## Table of band gaps: crystals of space group I-4m2

The band gaps of 12 crystals of space group I-4m2 were computed in GPAW at the HSE06@PBE level and are listed here. Before these calculations, all structures had been relaxed with r2SCAN. The mean atomic mass comes from the chemical formula, not from the calculations.

```
crystal     band gap (eV)  mean atomic mass (u)
Si2Ge3Sn            0.809                    65
AlGa2SbAs2          0.964                    73
SiGe2               1.024                    58
ZrHfS4              1.442                    66
AlGa2As3            1.631                    65
ZrSnS4              1.721                    56
MgCd2Te3            1.870                   105
Zn3Se2S             2.544                    64
CaMgHN              2.608                    20
ZrHfSiSnO8          5.384                    45
TaAlSiGeO8          5.751                    36
CsAlF4              9.046                    39
```

The largest band gap in the table belongs to CsAlF4, at 9.046 eV, and the smallest to Si2Ge3Sn, at 0.809 eV. In most pairs, the crystal with the higher mean atomic mass has the smaller band gap. The tendency fails for MgCd2Te3 and SiGe2. Although MgCd2Te3 has the higher mean atomic mass, 105 u against 58 u, its band gap of 1.870 eV is larger than the 1.024 eV of SiGe2. The comparison of Zn3Se2S with ZrSnS4 gives one more exception. Although Zn3Se2S has the higher mean atomic mass (64 u against 56 u), its band gap is larger than that of ZrSnS4 (2.544 eV against 1.721 eV).